**Computed minimum optical phonon frequency, volume per atom and Young's modulus for a set of crystals of space group C222**

We report the minimum optical phonon frequency, volume per atom and Young's modulus of 14 crystals of space group C222, calculated at the MACE-MPA-0 level with MACE.

```
crystal	min. optical phonon at Γ (cm⁻¹)	volume per atom (Å³)	Young's modulus (GPa)
Ti2MoSi4Ge2	150.83	14.50	290
NbW2Si6	128.62	13.76	430
Ta2NbSi6	123.80	14.52	383
TiTa2Si6	123.13	14.34	365
ZrTa2Si6	115.80	15.01	319
HfSiGe2O8	106.78	11.06	205
Ta2NbGe6	103.67	16.23	288
Zr2WMoSi8	77.85	14.99	263
AlGa5As6	76.19	23.59	86
Al8CoCu3	74.21	14.56	109
HfNbGe2O8	66.76	12.77	120
Al8Cu2PtIr	65.97	15.47	141
Ta4Al11Ru	58.11	15.42	227
Ta4Al11Rh	57.30	15.38	242
```

The minimum optical phonon frequency is highest for Ti2MoSi4Ge2, at 150.83 cm⁻¹, and lowest for Ta4Al11Rh, at 57.30 cm⁻¹. A higher Young's modulus is, for the most part, accompanied by a higher minimum optical phonon frequency. Ta4Al11Rh and AlGa5As6 run counter to this tendency. The Young's modulus of Ta4Al11Rh (242 GPa) exceeds that of AlGa5As6 (86 GPa), whereas the minimum optical phonon frequency of Ta4Al11Rh (57.30 cm⁻¹) is lower than that of AlGa5As6 (76.19 cm⁻¹). Ti2MoSi4Ge2 and Ta2NbGe6 have nearly the same Young's modulus (290 GPa and 288 GPa) but clearly different values of the minimum optical phonon frequency (150.83 cm⁻¹ and 103.67 cm⁻¹). Averaged over the 7 crystals that contain silicon, the minimum optical phonon frequency is 118.12 cm⁻¹. For the other crystals the mean is 71.74 cm⁻¹. Calculations of this kind do not establish whether all of these crystals can be synthesised, and some exist only on paper.